**Density and mean nearest-neighbour distance of crystals of three elements**

What follows are calculated density and mean nearest-neighbour distance for 8 crystals of three elements. I did the calculations in UPET 0.3.1 at the PET-OMat-S level. Keep in mind that the mean atomic mass is not a computed result. It is fixed by the composition.

```json
[
  {"crystal": "ZrSi2N4 (P2_1/m)", "density (g/cm³)": 3.828, "mean atomic mass (u)": 29.1, "mean nearest-neighbour distance (Å)": 1.7902},
  {"crystal": "GaAl3N4 (Cm)", "density (g/cm³)": 3.933, "mean atomic mass (u)": 25.8, "mean nearest-neighbour distance (Å)": 1.9089},
  {"crystal": "Mg4Cd3O7 (Imm2)", "density (g/cm³)": 4.590, "mean atomic mass (u)": 39.0, "mean nearest-neighbour distance (Å)": 2.0456},
  {"crystal": "Cd4Se3S (P-43m)", "density (g/cm³)": 5.157, "mean atomic mass (u)": 89.8, "mean nearest-neighbour distance (Å)": 2.6269},
  {"crystal": "Zn6Te5S (Cm)", "density (g/cm³)": 5.269, "mean atomic mass (u)": 88.5, "mean nearest-neighbour distance (Å)": 2.5712},
  {"crystal": "WSiO5 (Amm2)", "density (g/cm³)": 5.794, "mean atomic mass (u)": 41.7, "mean nearest-neighbour distance (Å)": 1.8338},
  {"crystal": "Ni4SiGe (Pmc2_1)", "density (g/cm³)": 8.120, "mean atomic mass (u)": 55.9, "mean nearest-neighbour distance (Å)": 2.3396},
  {"crystal": "Fe4Co3Pt (P4/mmm)", "density (g/cm³)": 10.130, "mean atomic mass (u)": 74.4, "mean nearest-neighbour distance (Å)": 2.4658}
]
```

There is a loose tendency for crystals with a larger mean nearest-neighbour distance to have a higher mean atomic mass too. Compare GaAl3N4 with ZrSi2N4. The mean nearest-neighbour distance of GaAl3N4 is 1.9089 Å, that of ZrSi2N4 1.7902 Å, but the mean atomic mass of GaAl3N4, 25.8 u, is lower than that of ZrSi2N4, 29.1 u.